The following table gives change in volume per atom and distance to the site's neighbours for 7 point defects in crystals that contain fluorine. These are calculated values, obtained with MACE at the MACE-MPA-0 level.

| crystal | crystal structure | defect | change in volume (%) | mean distance to neighbours (Å) |
|---|---|---|---|---|
| BaIF | P4/nmm | 12.5% S | 1.8 | 4.04 |
| K9Te3H2F | P-3m1 | Sb-doped, cell of 30 atoms | 1.5 | 3.75 |
| CaF2 | I4/mmm | Lu-doped, +1% biaxial strain in the (001) plane, cell of 24 atoms | 0.3 | 2.28 |
| LuF3 | P-3m1 | Zr-doped, +1.2% biaxial strain in the (0001) plane, cell of 36 atoms | 0.5 | 2.18 |
| MgF2 | Imma | Zn-doped, cell of 24 atoms | 0.6 | 2.01 |
| LiAgF2 | P3m1 | Ni-doped, cell of 36 atoms | 0.0 | 1.97 |
| Cu2NF | P-4m2 | 25% C | -0.9 | 1.90 |

BaIF with 12.5% S shows the largest change in volume per atom in the table, at 1.8 %, whilst Cu2NF with 25% C shows the smallest, at -0.9 %. Crystals whose change in volume per atom is larger mostly show a larger distance to the site's neighbours as well. Compare Zn-doped MgF2 with Lu-doped CaF2: change in volume per atom 0.6 % against 0.3 %, distance to the site's neighbours 2.01 Å against 2.28 Å. Here the larger change in volume per atom comes with a smaller distance to the site's neighbours, contrary to the tendency.